### Tabulated surface energy and band gap for films with (100) faces

The surface energy and band gap of 9 films with (100) faces were calculated with PBEsol by means of GPAW with local orbitals. The values are reported in the table below.

```
crystal           crystal structure    film  surface energy (J/m²)  band gap (eV)
TiO2(100)                  I4_1/amd   5.7 Å                    0.8           2.06
ScInO3(100)                    C2/m  17.2 Å                    1.1           2.02
In2Te5(100)                    I4/m  12.0 Å                    0.3           0.92
Al3Sb2P(100)                   Imm2  10.5 Å                    0.7           0.62
AlGaInBiSb4(100)                I-4  12.8 Å                    0.3           0.58
Pt2SiGe(100)                   Pmma   4.9 Å                    0.9           0.00
FeCo(100)                      Cmmm   4.2 Å                    3.8           0.00
MgCuSe2(100)                 Pmn2_1   4.0 Å                    0.5           0.00
CaMnSn(100)                  P4/nmm   6.7 Å                    1.0           0.00
```

The values of the band gap are scattered without apparent order when they are set against the surface energy. Of the crystals listed, 3 contain indium. Their mean band gap is 1.17 eV, against 0.45 eV for the others.